Gap between filled and empty levels and maximum atomic spin moment of point defects in crystals that contain oxygen

Values of gap between filled and empty levels and maximum atomic spin moment for 13 point defects in crystals that contain oxygen follow. They were calculated with PW91 in SIESTA 5.4.2. The structures used here were relaxed with r2SCAN in advance.

| crystal | crystal structure | defect | gap between filled and empty levels (eV) | max. spin moment of an atom (μB) |
|---|---|---|---|---|
| KPH2SO3 | Cm | H vacancy, cell of 31 atoms | 0.025 | 0.5 |
| LaY2AlO6 | R3 | 8.33% N | 0.750 | 0.7 |
| MgZnGe2O6 | R3 | N-doped, cell of 40 atoms | 1.159 | 0.8 |
| KLiTa2O6 | R3 | Ta vacancy (site 1 of 2), cell of 29 atoms | 0.714 | 1.1 |
| BPO4 | I-4 | Sn-doped, cell of 30 atoms | 0.019 | 0.2 |
| ZrHfO4 | P-4m2 | Hf vacancy, cell of 23 atoms | 0.336 | 0.8 |
| AlGa3O6 | R3 | Al vacancy, cell of 39 atoms | 0.000 | 0.5 |
| Si2N2O | Cmc2_1 | B-doped, cell of 30 atoms | 0.054 | 0.3 |
| HfO2 | P4_2/nmc | Hf vacancy, cell of 23 atoms | 0.331 | 0.7 |
| ZrHf2TiO8 | I-4 | Ti vacancy, cell of 47 atoms | 0.241 | 0.8 |
| Li2GeO3 | Cmc2_1 | N-doped, cell of 36 atoms | 0.681 | 0.7 |
| CsO | Immm | N-doped, cell of 32 atoms | 0.472 | 0.6 |
| MgCdSn2O6 | R3 | In-doped, cell of 40 atoms | 0.000 | 0.1 |

Gap between filled and empty levels and maximum atomic spin moment tend to rise together. LaY2AlO6 with 8.33% N is an exception: its gap between filled and empty levels is larger than that of the Hf vacancy in ZrHfO4 (0.750 eV against 0.336 eV), yet its maximum atomic spin moment is smaller (0.7 μB against 0.8 μB).